## Films that contain arsenic: calculated minimum direct gap, surface energy and mean nearest-neighbour distance

For 16 films that contain arsenic, the minimum direct gap, surface energy and mean nearest-neighbour distance were calculated with PBEsol in VASP and are given in the table.

```
crystal             crystal structure    film  minimum direct gap (eV)  surface energy (J/m²)  mean nearest-neighbour distance (Å)
YAsO4(001)                     I4_1/a   8.4 Å                    3.722                    0.8                                 1.81
AlGaAsN(11-20)                    R3m   3.6 Å                    2.315                    0.3                                 1.97
Ga3As2N(100)                     Imm2   3.7 Å                    2.082                    0.5                                 2.04
Al4SbAs2P(11-20)                  R3m   4.1 Å                    1.907                    0.6                                 2.40
NaBeAs(11-20)                P6_3/mmc   7.6 Å                    1.599                    0.9                                 2.36
Zn2AsI(11-20)                    P3m1   8.3 Å                    1.575                    0.3                                 2.44
Ga3AsPN(010)                       Cm   7.3 Å                    1.568                    0.7                                 2.07
KSn2AsBr2(11-20)                P-6m2   4.2 Å                    1.455                    0.2                                 2.86
Al4AsP3(11-20)                    R3m   7.8 Å                    1.442                    0.9                                 2.35
Al3AsP2(11-20)                   P3m1   7.8 Å                    1.369                    0.9                                 2.35
Sb4AsPS4(010)                      Cm   3.9 Å                    1.347                    0.3                                 2.43
Al2In2As3P(010)                    Cm  10.3 Å                    1.183                    0.7                                 2.45
AlInSbAs(11-20)                  P3m1   8.6 Å                    1.161                    0.5                                 2.54
GaAs(110)                 zinc blende  16.1 Å                    0.881                    0.7                                 2.44
Ga2In2SbAs3(11-20)                R3m   6.4 Å                    0.532                    0.6                                 2.54
InAs(110)                 zinc blende  17.2 Å                    0.389                    0.5                                 2.63
```

Crystals with a larger minimum direct gap tend to have a smaller mean nearest-neighbour distance. An exception appears when KSn2AsBr2(11-20) is compared with GaAs(110). With a minimum direct gap of 1.455 eV against 0.881 eV, KSn2AsBr2(11-20) has the larger minimum direct gap, while its mean nearest-neighbour distance (2.86 Å) is larger than that of GaAs(110) (2.44 Å). Zn2AsI(11-20) and Al3AsP2(11-20) also depart from the tendency. Although Zn2AsI(11-20) has the larger minimum direct gap of the two (1.575 eV against 1.369 eV), its mean nearest-neighbour distance of 2.44 Å is larger than the 2.35 Å found for Al3AsP2(11-20).